## Computed mean nearest-neighbour distance, Poisson's ratio and formation energy of crystals of space group Imm2 that contain molybdenum

The table below lists the mean nearest-neighbour distance, Poisson's ratio and formation energy of 13 crystals of space group Imm2 that contain molybdenum, all calculated with PET-MAD-S 1.6 in UPET.

| crystal | mean nearest-neighbour distance (Å) | Poisson's ratio | formation energy (eV/atom) |
|---|---|---|---|
| ScHfW2Mo2 | 2.83 | 0.288 | -0.0919 |
| HfTiW2Mo2 | 2.79 | 0.308 | -0.0832 |
| HfNbW2Mo2 | 2.79 | 0.321 | -0.0623 |
| AlW2Mo | 2.67 | 0.283 | -0.0222 |
| AlWMo2 | 2.65 | 0.276 | -0.0906 |
| HfMoP2 | 2.51 | 0.230 | -1.0079 |
| NbMoN2 | 2.19 | 0.239 | -0.9015 |
| TiMoN2 | 2.15 | 0.183 | -1.2359 |
| VMoN2 | 2.12 | 0.231 | -0.9552 |
| In2MoB2 | 2.10 | 0.314 | 0.3940 |
| Ti2Mo2CN | 2.04 | 0.313 | -0.7379 |
| Ti3MoN2 | 2.03 | 0.284 | -1.2500 |
| Mo2Si3C5 | 1.91 | 0.320 | 0.2317 |

As a rule, though not a strict one, the crystals with a higher formation energy are also those with a higher Poisson's ratio. AlW2Mo does not fit this tendency: its formation energy is higher than that of Ti2Mo2CN (-0.0222 eV/atom against -0.7379 eV/atom), yet its Poisson's ratio is lower (0.283 against 0.313). NbMoN2 and Ti3MoN2 also fail to follow the pattern. The values -0.9015 eV/atom and -1.2500 eV/atom give NbMoN2 the higher formation energy, but NbMoN2 reaches a Poisson's ratio of 0.239, which is lower than the 0.284 of Ti3MoN2. No crystal in the table exceeds HfNbW2Mo2 in Poisson's ratio, which reaches 0.321 there, and none falls below TiMoN2, at 0.183.